For 17 crystals that contain indium, the minimum direct gaps given below were obtained from r2SCAN+D3(BJ) calculations performed in the unnamed plane-wave code. The calculations used structures previously relaxed with PBEsol. Mean atomic masses were determined from the formulas and are not computed results.

```json
[
  {"crystal": "ScAl2InO6", "structure": "P2_1/c", "minimum direct gap (eV)": 3.3, "mean atomic mass (u)": 30.97},
  {"crystal": "Sc3InN4", "structure": "R-3m", "minimum direct gap (eV)": 2.1, "mean atomic mass (u)": 38.21},
  {"crystal": "Al3InAs2P2", "structure": "C2", "minimum direct gap (eV)": 1.9, "mean atomic mass (u)": 50.94},
  {"crystal": "Al3InSb2As2", "structure": "C2", "minimum direct gap (eV)": 1.6, "mean atomic mass (u)": 73.64},
  {"crystal": "Sc3Al2InN6", "structure": "Cm", "minimum direct gap (eV)": 1.6, "mean atomic mass (u)": 32.31},
  {"crystal": "Al3InAs2N2", "structure": "C2", "minimum direct gap (eV)": 1.6, "mean atomic mass (u)": 46.70},
  {"crystal": "ScInCu2O4", "structure": "C2/m", "minimum direct gap (eV)": 1.6, "mean atomic mass (u)": 43.86},
  {"crystal": "GaIn3P4", "structure": "Cm", "minimum direct gap (eV)": 1.2, "mean atomic mass (u)": 67.26},
  {"crystal": "AlGaIn2As3P", "structure": "Cm", "minimum direct gap (eV)": 1.0, "mean atomic mass (u)": 72.76},
  {"crystal": "AlIn4As3P2", "structure": "I-4m2", "minimum direct gap (eV)": 0.9, "mean atomic mass (u)": 77.30},
  {"crystal": "GaInN2", "structure": "Cm", "minimum direct gap (eV)": 0.8, "mean atomic mass (u)": 53.14},
  {"crystal": "AlGa2In3As3P3", "structure": "Cm", "minimum direct gap (eV)": 0.7, "mean atomic mass (u)": 69.05},
  {"crystal": "Ga2In3As2P3", "structure": "R3m", "minimum direct gap (eV)": 0.5, "mean atomic mass (u)": 72.67},
  {"crystal": "AlIn2Sb2As", "structure": "Imm2", "minimum direct gap (eV)": 0.5, "mean atomic mass (u)": 95.84},
  {"crystal": "Ga3In2As5", "structure": "R3m", "minimum direct gap (eV)": 0.2, "mean atomic mass (u)": 81.34},
  {"crystal": "GaIn3N4", "structure": "Cm", "minimum direct gap (eV)": 0.2, "mean atomic mass (u)": 58.78},
  {"crystal": "GaIn3As4", "structure": "Cm", "minimum direct gap (eV)": 0.2, "mean atomic mass (u)": 89.23}
]
```

Replacing one element by its heavier group homologue, as in GaIn3N4 0.2 eV, GaIn3P4 1.2 eV, GaIn3As4 0.2 eV, changes the minimum direct gap in no single direction. In most cases, the minimum direct gap is smaller where the mean atomic mass is higher. Comparing AlIn4As3P2 with GaIn3N4 gives a counterexample. The mean atomic mass of AlIn4As3P2 (77.30 u) exceeds that of GaIn3N4 (58.78 u), while the minimum direct gap of AlIn4As3P2 (0.9 eV) is larger than that of GaIn3N4 (0.2 eV).